# Calculated densities of states near the Fermi level of crystals of three elements

Calculations with revPBE+D3(BJ) in Quantum ESPRESSO gave the densities of states near the Fermi level of 9 crystals of three elements. The table shows the results. The crystal structures had been relaxed with PBE before these calculations. The mean atomic mass is set by the formula of each crystal. The calculations do not affect it.

\begin{tabular}{lrrr}
\hline
crystal & structure & mean atomic mass (u) & DOS within 0.2 eV of the Fermi level (states/eV per atom) \\
\hline
MgAgSb & P4/nmm & 84.6 & 0.293 \\
Ag2AuSn & Pm & 132.9 & 0.296 \\
Cu2SeS & P3m1 & 59.5 & 0.813 \\
Ba2InBi & Amm2 & 149.6 & 0.620 \\
Li3SeS2 & P4/mmm & 27.3 & 0.311 \\
In2SbP & R3m & 95.6 & 0.053 \\
SrCdSi3 & I4mm & 56.9 & 0.316 \\
CuAg2Sn & Pm & 99.5 & 0.284 \\
In2CO & P3m1 & 64.4 & 0.198 \\
\hline
\end{tabular}

The mean atomic mass and the density of states near the Fermi level show no clear relation in this table. The lowest density of states near the Fermi level belongs to In2SbP (0.053 states/eV per atom). The highest belongs to Cu2SeS (0.813 states/eV per atom).